Calculated values of mean nearest-neighbour distance, formation energy and density for crystals that contain silicon

For 13 crystals that contain silicon I calculated the mean nearest-neighbour distance, formation energy and density with PET-OMat-S, running the calculations in UPET. The results are in the table that follows. The mean atomic mass is given by the formula and does not depend on the calculations. Keep in mind that some of these crystals exist only on paper, and that these calculations do not show whether all of them can be made.

| crystal | structure | mean nearest-neighbour distance (Å) | formation energy (eV/atom) | density (g/cm³) | mean atomic mass (u) |
|---|---|---|---|---|---|
| PdWSi | P-62m | 2.452 | -0.1784 | 12.11 | 106 |
| PdRuSi | P-62m | 2.423 | -0.4227 | 9.21 | 79 |
| CoPd3Si2Ge2 | Pm | 2.413 | -0.4310 | 8.03 | 72 |
| CoPt2IrSi8 | R3m | 2.401 | -0.4508 | 7.86 | 72 |
| CoNiSiGe | P2_1 | 2.348 | -0.3273 | 7.58 | 55 |
| Ni2SiGe | P2_1 | 2.370 | -0.2617 | 7.34 | 55 |
| Ti2SiPb | Pmn2_1 | 2.593 | -0.1417 | 7.27 | 83 |
| Co2NiSi6 | Immm | 2.315 | -0.4422 | 4.95 | 38 |
| Co2NiSi6 | Cmmm | 2.314 | -0.4413 | 4.95 | 38 |
| BaYSiH | P-6m2 | 2.626 | -0.4544 | 4.20 | 64 |
| SiGe | Iba2 | 2.399 | 0.1671 | 4.19 | 50 |
| CdCu2SiS4 | Aem2 | 2.239 | -0.3979 | 4.11 | 49 |
| Si3Ge | R3m | 2.379 | 0.0163 | 3.08 | 39 |

On the whole, the mean atomic mass is higher where the mean nearest-neighbour distance is larger, though not in every case. BaYSiH and PdRuSi go against this: with 2.626 Å against 2.423 Å, BaYSiH has the larger mean nearest-neighbour distance, while its mean atomic mass (64 u) is lower than that of PdRuSi (79 u). Of all the crystals here, BaYSiH has the largest mean nearest-neighbour distance (2.626 Å), while CdCu2SiS4 has the smallest (2.239 Å).